Here are 15 crystals of space group P-6m2 with their bulk moduli. None of these numbers were measured. They come from LDA calculations run in the unnamed code. No calculation went into the mean atomic mass. The formula determines it.

```
crystal  mean atomic mass (u)  bulk modulus (GPa)
CrN                     33.00                 412
WN2                     70.62                 387
TaN                     97.48                 381
MoIr                   144.09                 350
WRu                    142.45                 341
IrB                    101.52                 336
MoRu                    98.51                 318
MoPt                   145.52                 311
TaRu3                  121.04                 307
MgRh6P4                 69.61                 243
PtAu                   196.03                 243
MoP                     63.46                 242
TiS                     39.96                 165
Ti3Al                   42.65                 121
InSe                    96.90                  28
```

The mean atomic mass and the bulk modulus show no clear link in this table. MoRu and InSe nearly match in mean atomic mass (98.51 u and 96.90 u). Their bulk modulus values, 318 GPa and 28 GPa, are far apart.